The following table holds the density and elastic constant C33 of 8 crystals of space group P-6m2. Each value was obtained from an LDA calculation in SIESTA 5.4.2.

| crystal | density (g/cm³) | C33 (GPa) |
|---|---|---|
| HfWN2 | 15.331 | 694.41 |
| Ag3Pd | 11.469 | 259.21 |
| Zn3Pd | 9.398 | 248.66 |
| ZrMoN2 | 8.417 | 459.34 |
| TaMoS4 | 6.380 | 76.85 |
| GaInTeSe | 5.626 | 44.38 |
| BAs | 4.024 | 25.52 |
| Al2SeS | 3.024 | 39.15 |

- At 15.331 g/cm³, the density of HfWN2 is the highest in the table. At the other end stands Al2SeS, with 3.024 g/cm³.
- On the whole, the crystals with the higher elastic constant C33 are also those with the higher density.
- The tendency does not hold for ZrMoN2 and Ag3Pd. Although the elastic constant C33 is higher for ZrMoN2, at 459.34 GPa compared with 259.21 GPa, its density of 8.417 g/cm³ is lower than the 11.469 g/cm³ of Ag3Pd.